Table of transverse speed of sound, elastic constant C12, Poisson's ratio and elastic constant C33 for crystals of space group P4/mmm

Calculations with PET-OMat-S in UPET gave transverse speed of sound, elastic constant C12, Poisson's ratio and elastic constant C33 for 11 crystals of space group P4/mmm, as tabulated below.

| crystal | transverse speed of sound (km/s) | C12 (GPa) | Poisson's ratio | C33 (GPa) |
|---|---|---|---|---|
| Hg2Pd | 1.29 | 24.19 | 0.355 | 115.3 |
| CoNi6Pd | 3.04 | 159.21 | 0.305 | 268.0 |
| Cd7Pb | 0.66 | 31.32 | 0.450 | 42.3 |
| TiTaMo2 | 1.40 | 148.23 | 0.446 | 264.4 |
| TiNb4Ru5 | 2.51 | 168.40 | 0.373 | 288.9 |
| FeNiIr2 | 2.79 | 159.50 | 0.275 | 299.9 |
| AlFeNi2 | 3.23 | 92.53 | 0.303 | 207.1 |
| LaCrSO2 | 3.50 | 131.36 | 0.275 | 269.4 |
| TaCo6W | 3.19 | 178.01 | 0.267 | 346.5 |
| MnGa2Fe | 2.47 | 24.52 | 0.290 | 129.2 |
| SrZnO2 | 3.03 | 141.74 | 0.284 | 150.5 |

Crystals with a higher Poisson's ratio mostly have a lower transverse speed of sound. An exception: AlFeNi2 has a Poisson's ratio of 0.303 against 0.275 for FeNiIr2, so the higher value, but a transverse speed of sound of 3.23 km/s against 2.79 km/s, which is higher. Another exception: CoNi6Pd has a higher Poisson's ratio than MnGa2Fe (0.305 versus 0.290), while its transverse speed of sound is higher (3.04 km/s versus 2.47 km/s).